Calculations with r2SCAN-L in VASP gave density and volume per atom for 12 crystals of space group R-3m, as tabulated below. Unlike the other columns, mean atomic mass follows from the formula alone.

\begin{tabular}{lrrr}
\hline
crystal & density (g/cm³) & volume per atom (Å³) & mean atomic mass (u) \\
\hline
HfTaC2 & 13.53 & 11.765 & 95.9 \\
GaInN2 & 7.92 & 11.140 & 53.1 \\
ZrTaC2 & 10.22 & 12.034 & 74.0 \\
CsLaSe2 & 4.95 & 36.051 & 107.4 \\
CsScSe2 & 4.79 & 29.119 & 84.0 \\
CoNiO2 & 6.50 & 9.558 & 37.4 \\
NbVC2 & 6.85 & 10.171 & 42.0 \\
TaVC2 & 10.45 & 10.166 & 64.0 \\
AuPd & 15.00 & 16.794 & 151.7 \\
CuScO2 & 4.55 & 12.811 & 35.1 \\
CsYSe2 & 4.88 & 32.304 & 94.9 \\
NiPdO2 & 7.60 & 10.760 & 49.3 \\
\hline
\end{tabular}

Of all entries, CsLaSe2 shows the largest volume per atom and CoNiO2 the smallest: 36.051 Å³ against 9.558 Å³. In most pairs of crystals, the one with the larger volume per atom also has the higher mean atomic mass. The tendency does not hold for CuScO2 and TaVC2. With volume per atom values of 12.811 Å³ and 10.166 Å³, the mean atomic mass of CuScO2 is lower: 35.1 u against 64.0 u. Mean volume per atom is 32.491 Å³ for the 3 crystals that contain selenium and 11.689 Å³ for the rest.